## Crystals that contain zirconium and their calculated mean nearest-neighbour distance and density

The table below lists the mean nearest-neighbour distance and density of 19 crystals that contain zirconium, which we calculate with PET-MAD-S 1.6 in UPET 0.3.1. The formula fixes the mean atomic mass, so this column does not depend on the calculations.

```
crystal     structure  mean atomic mass (u)  mean nearest-neighbour distance (Å)  density (g/cm³)
ZrTiO4         P2_1/m                  33.8                                1.966            5.155
ZrSiC2           P3m1                  35.8                                1.986            4.458
Zr3TiO8         I-42m                  37.5                                1.982            5.621
ZrVSi2           Immm                  49.6                                2.568            5.246
ZrTi2PdSi4         Pm                  50.7                                2.474            5.337
ZrNb5CN5         P3m1                  53.2                                2.208            7.989
ZrMo2N3         P-3m1                  54.2                                2.180            8.453
Zr4SiN3          P2/m                  54.4                                2.310            6.478
ZrHfO4           Pmmn                  55.6                                2.064            8.240
Zr2CS        P6_3/mmc                  56.6                                2.420            6.049
ZrZnP           P-62m                  62.5                                2.557            6.530
ZrTiPb2O6        P4mm                  64.9                                2.068            7.918
Zr2TaC3        I4/mmm                  66.6                                2.268            8.928
ZrGa3          I4/mmm                  75.1                                2.803            7.297
Zr2Se3S          P2_1                  75.2                                2.630            5.397
ZrTaSi2          R-3m                  82.1                                2.589            7.595
ZrBr2        fluorite                  83.7                                2.898            5.563
Ba2ZrHfTe6      P-3m1                 131.0                                3.080            6.274
Zr5Hf5Pt6        Amm2                 157.4                                2.762           13.367
```

The mean nearest-neighbour distance ranges from 1.966 Å for ZrTiO4 to 3.080 Å for Ba2ZrHfTe6. The table shows a general tendency for the mean atomic mass to increase along with the mean nearest-neighbour distance, although not in every case.

Compared with ZrTiPb2O6, ZrVSi2 has a larger mean nearest-neighbour distance, 2.568 Å against 2.068 Å, but a mean atomic mass that is lower, 49.6 u against 64.9 u. ZrGa3 and Zr5Hf5Pt6 have nearly the same mean nearest-neighbour distance, 2.803 Å and 2.762 Å, but their mean atomic mass differs clearly: 75.1 u against 157.4 u.